Here we compare 10 crystals of two elements by their volume per atom and formation energy. Every value comes from an rMS-RPBEl calculation in VASP.

```json
[
  {"crystal": "V2Co (I4/mcm)", "volume per atom (Å³)": 12.5, "formation energy (eV/atom)": -0.1080},
  {"crystal": "Cu2Pt (cubic Laves)", "volume per atom (Å³)": 12.5, "formation energy (eV/atom)": -0.0322},
  {"crystal": "RuSi2 (P4/mmm)", "volume per atom (Å³)": 14.3, "formation energy (eV/atom)": -0.4241},
  {"crystal": "PtSi (Pnma)", "volume per atom (Å³)": 14.9, "formation energy (eV/atom)": -0.6880},
  {"crystal": "CuAg3 (Cu3Au type)", "volume per atom (Å³)": 15.9, "formation energy (eV/atom)": 0.0705},
  {"crystal": "Ag3Pt (Cu3Au type)", "volume per atom (Å³)": 16.5, "formation energy (eV/atom)": 0.0343},
  {"crystal": "Ag3Pd (Cu3Au type)", "volume per atom (Å³)": 16.6, "formation energy (eV/atom)": -0.0422},
  {"crystal": "Hf2Co (I4/mcm)", "volume per atom (Å³)": 17.6, "formation energy (eV/atom)": -0.3015},
  {"crystal": "PtSe2 (Pa-3)", "volume per atom (Å³)": 19.5, "formation energy (eV/atom)": -0.0701},
  {"crystal": "InTe (Pnnm)", "volume per atom (Å³)": 30.0, "formation energy (eV/atom)": -0.2616}
]
```

In these crystals, the formation energy does not follow the volume per atom in any clear way.